### A table of volume per atom and density of states near the Fermi level for crystals that contain bismuth

The table below lists the volume per atom and density of states near the Fermi level of 10 crystals that contain bismuth. All values were calculated with vdW-DF-C09 using SIESTA.

| crystal | structure | volume per atom (Å³) | DOS within 0.2 eV of the Fermi level (states/eV per atom) |
|---|---|---|---|
| FeMoBiP | Pm | 16.64 | 0.89 |
| RuBiO3 | R3c | 12.01 | 0.65 |
| VBiC2 | P3m1 | 15.68 | 0.48 |
| In2Cu3Bi | Amm2 | 19.21 | 0.34 |
| InAg7AuBi | Pm | 19.34 | 0.28 |
| PdBi2 | I4/mmm | 24.60 | 0.42 |
| AuPdBi8 | C222 | 28.56 | 0.58 |
| NiRuBi2 | P-3m1 | 20.19 | 0.70 |
| BiSe | P2_1/c | 30.17 | 0.38 |
| BaPd2Bi2 | P4/mmm | 26.93 | 0.55 |

The density of states near the Fermi level and the volume per atom seem to vary independently of each other in this table.